Single layers: effective electron mass, effective hole mass, energy above the bulk and mean nearest-neighbour distance

For 12 single layers I ran rev-vdW-DF2 calculations in VASP. The table gives the resulting effective electron mass, effective hole mass, energy above the bulk and mean nearest-neighbour distance.

```
crystal,electron mass (mₑ),hole mass (mₑ),energy above the bulk (J/m²),mean nearest-neighbour distance (Å)
SnPbTe2,0.103,0.091,0.43,2.97
As,0.225,0.139,0.51,2.49
HfS2,0.420,0.251,0.30,2.56
Ge5Sn3Se5S3,0.232,0.272,0.47,2.56
GeSnS2,0.249,0.405,0.54,2.50
W4Se7S,0.466,0.453,0.36,2.50
W2Te3Se,0.404,0.460,0.37,2.64
WMoS4,0.433,0.503,0.37,2.41
WMoTeSe3,0.533,0.591,0.37,2.57
LiSbO2,0.345,0.727,0.19,1.99
AlSe,0.339,0.812,0.26,2.47
GaInSe2,0.156,3.358,0.25,2.58
```

The energy above the bulk and the effective hole mass tend to move in opposite directions here. One exception: GeSnS2 has a higher energy above the bulk than SnPbTe2, 0.54 J/m² against 0.43 J/m², but its effective hole mass is larger, 0.405 mₑ against 0.091 mₑ. The effective hole mass is largest for GaInSe2, with 3.358 mₑ, and smallest for SnPbTe2, with 0.091 mₑ.